### Calculated degree of spin polarisation near the Fermi level and formation energy of crystals of space group P3m1

The table lists degree of spin polarisation near the Fermi level and formation energy for 7 crystals of space group P3m1, calculated with PBEsol in Quantum ESPRESSO.

| crystal | degree of spin polarisation (%) | formation energy (eV/atom) |
|---|---|---|
| ZnCoSO | 92 | -0.542 |
| CrCuTeSe | 66 | -0.127 |
| Fe2PdPt | 65 | 0.007 |
| CoNiPt2 | 65 | 0.014 |
| Fe3CoPt2 | 65 | 0.060 |
| Co2RhRu | 9 | 0.097 |
| Mn3Cu3Sb2As | 25 | 0.156 |

Values of degree of spin polarisation near the Fermi level run from 9 % (Co2RhRu) up to 92 % (ZnCoSO). A higher formation energy mostly goes with a lower degree of spin polarisation near the Fermi level. An exception: Mn3Cu3Sb2As has the higher formation energy (0.156 eV/atom against 0.097 eV/atom for Co2RhRu) but a higher degree of spin polarisation near the Fermi level (25 % against 9 %).